Calculated minimum direct gap, electron affinity and ionisation energy for films with (111) faces

I ran PBE calculations in GPAW 26.7.0 with local orbitals for 6 films with (111) faces, and the table collects the resulting minimum direct gap, electron affinity and ionisation energy.

| crystal | crystal structure | film | minimum direct gap (eV) | electron affinity (eV) | ionisation energy (eV) |
|---|---|---|---|---|---|
| Si(111) | diamond | 6.3 Å, H-capped | 2.0 | 3.3 | 4.84 |
| Ca2HF3(111) | – | 13 Å, H at the surface | 5.0 | 1.3 | 5.99 |
| Ca2BrF3(111) | – | 13 Å, Br at the surface | 4.3 | 3.3 | 7.60 |
| CaF2(111) | – | 13 Å, F at the surface | 6.9 | 1.4 | 8.04 |
| CdF2(111) | fluorite | 15.8 Å | 3.3 | 5.2 | 8.14 |
| Ca2ClF3(111) | – | 13 Å, Cl at the surface | 5.5 | 3.2 | 8.70 |

- If you compare electron affinities and minimum direct gaps, the crystals with the larger electron affinities mostly have the smaller minimum direct gaps.
- CaF2(111) and Ca2HF3(111) are a case where the trend breaks. Although CaF2(111) has the larger electron affinity, at 1.4 eV versus 1.3 eV, its minimum direct gap is larger, at 6.9 eV versus 5.0 eV.
- CaF2(111) has the largest minimum direct gap, at 6.9 eV, while Si(111) has the smallest, at 2.0 eV.